The following table covers 20 crystals that contain tellurium. Their mean nearest-neighbour distance and formation energy are not measured values but results of PBE+D3(BJ) calculations that I carried out with the unnamed plane-wave code.

| crystal | mean nearest-neighbour distance (Å) | formation energy (eV/atom) |
|---|---|---|
| Bi4Te3S3 (R3m) | 2.953 | -0.3696 |
| BiAsTe2 (P3m1) | 2.944 | -0.0825 |
| GaBiTe4 (P2/m) | 2.918 | -0.0181 |
| ZrTe2 (P6_3/mmc) | 2.905 | -0.7659 |
| Sc2InBiTe6 (Pm) | 2.898 | -0.6983 |
| ZrTe2 (Cmc2_1) | 2.886 | -0.8689 |
| TaSnTe2Se2 (Cm) | 2.712 | -0.3309 |
| GaIn7TeSe7 (P3m1) | 2.663 | -0.4428 |
| Sb2As2Te3S3 (C2/m) | 2.653 | -0.1422 |
| Hf3Sn3TeSe5S6 (P31m) | 2.616 | -0.9273 |
| Ga3TlGe4Te4 (Cm) | 2.549 | -0.1389 |
| Ge2TeSeS2 (P3m1) | 2.547 | -0.1826 |
| Nb3WTe4S4 (R3m) | 2.538 | -0.7097 |
| Ga5In3Te2Se2S4 (P3m1) | 2.528 | -0.4798 |
| WTeS (P6_3mc) | 2.522 | -0.4625 |
| AlGa3Te2Se2 (P3m1) | 2.517 | -0.4306 |
| Ga2TeSe (R3m) | 2.512 | -0.4105 |
| Ga3Au3TeSe5 (Cm) | 2.476 | -0.1311 |
| Ti4TeSeS6 (Pm) | 2.441 | -1.2957 |
| Ga2Cu2TeSe3 (R3m) | 2.424 | -0.1029 |

Sorting the crystals by formation energy does not bring their mean nearest-neighbour distances into any recognizable pattern. Bi4Te3S3 has the largest mean nearest-neighbour distance in the table, at 2.953 Å, while Ga2Cu2TeSe3 has the smallest, at 2.424 Å.